**Crystals of space group Imm2 that contain boron and their calculated maximum zone-centre phonon frequency without LO shift, formation energy and lattice parameter a**

This entry collects the maximum zone-centre phonon frequency without LO shift, formation energy and lattice parameter a of 7 crystals of space group Imm2 that contain boron. The values are results of MACE-MPA-0 calculations performed with MACE 0.3.16.

| crystal | max. phonon at Γ, no LO shift (cm⁻¹) | formation energy (eV/atom) | a (Å) |
|---|---|---|---|
| In4BAsP4 | 423.9 | -0.027 | 4.026 |
| In2WB2 | 587.3 | 0.512 | 3.276 |
| Sc4In2BN7 | 622.2 | -0.779 | 3.146 |
| Ga2WB2 | 684.4 | 0.253 | 3.189 |
| Al2WB2 | 706.9 | 0.054 | 3.175 |
| Fe3NiB4 | 708.1 | -0.321 | 2.856 |
| Al2MoB2 | 743.3 | 0.010 | 3.154 |

As a rule, the maximum zone-centre phonon frequency without LO shift and the lattice parameter a move in opposite directions in this table, although individual crystals may depart from this. An exception is found in Al2WB2 and Sc4In2BN7. The maximum zone-centre phonon frequency without LO shift of Al2WB2 is higher (706.9 cm⁻¹ against 622.2 cm⁻¹), but its lattice parameter a, at 3.175 Å, is larger than that of Sc4In2BN7, at 3.146 Å. At the upper end of the range in lattice parameter a stands In4BAsP4, with 4.026 Å. At the lower end stands Fe3NiB4, with 2.856 Å.